This data set lists the shear modulus and effective hole mass of 6 crystals that contain lutetium. All values were calculated with PBE in CP2K.

```
crystal       structure  shear modulus (GPa)  hole mass (mₑ)
KLuS2              R-3m                   30           0.501
Lu2O3             P-3m1                   40           0.864
LuNiP      half-Heusler                   48           0.211
LuGa2InO6         P-3m1                   74           2.225
Lu2InSbO6            R3                   51           2.449
LuTaO4             Cmmm                   88           3.287
```

Sorting the table by effective hole mass shows that the shear modulus is mostly higher where the effective hole mass is larger, though not in every case. The trend does not hold for KLuS2 and LuNiP. Although KLuS2 has the larger effective hole mass of the two (0.501 mₑ versus 0.211 mₑ), its shear modulus of 30 GPa is lower than that of LuNiP (48 GPa). At 3.287 mₑ, the effective hole mass of LuTaO4 is the largest in the table, whereas that of LuNiP, at 0.211 mₑ, is the smallest.